## Point defects in crystals that contain iridium and their calculated change in volume per atom, distance to the site's neighbours and density of states near the Fermi level

This table covers 8 point defects in crystals that contain iridium. For each crystal it gives the change in volume per atom, distance to the site's neighbours and density of states near the Fermi level. The values come from calculations with HSE06, run in the unnamed plane-wave code.

```
crystal   crystal structure                      defect  change in volume (%)  mean distance to neighbours (Å)  DOS within 0.4 eV of the Fermi level (states/eV per atom)
Ir3W               P6_3/mmc  Co-doped, cell of 24 atoms                 -1.01                           2.6876                                                        0.5
Ir5Sn7                 I4mm  Co-doped, cell of 36 atoms                 -0.97                           2.6928                                                        0.3
La8Pt5Ir                I-4                    6.25% Hf                 -0.69                           2.7703                                                        0.6
NbIr                 P4/mmm  Ti-doped, cell of 32 atoms                 -0.23                           2.7970                                                        0.7
IrGe4                P3_121  Ru-doped, cell of 30 atoms                 -0.01                           2.5154                                                        0.2
Nb3Ir                 Pm-3n                      25% Pt                  0.36                           2.8883                                                        0.6
Ir3S8                   R-3  Cl-doped, cell of 33 atoms                  0.96                           2.4804                                                        0.0
IrO2                 rutile                      25% Se                  1.15                           1.9636                                                        0.3
```

Among these crystals, the density of states near the Fermi level is highest for Ti-doped NbIr (0.7 states/eV per atom). It is lowest for Cl-doped Ir3S8 (0.0 states/eV per atom). In most cases, the crystal with the larger distance to the site's neighbours also has the higher density of states near the Fermi level. Compare Ru-doped IrGe4 with IrO2 with 25% Se. The distance to the site's neighbours is larger for Ru-doped IrGe4 (2.5154 Å against 1.9636 Å). The density of states near the Fermi level is lower for Ru-doped IrGe4 (0.2 states/eV per atom against 0.3 states/eV per atom). This runs against the tendency.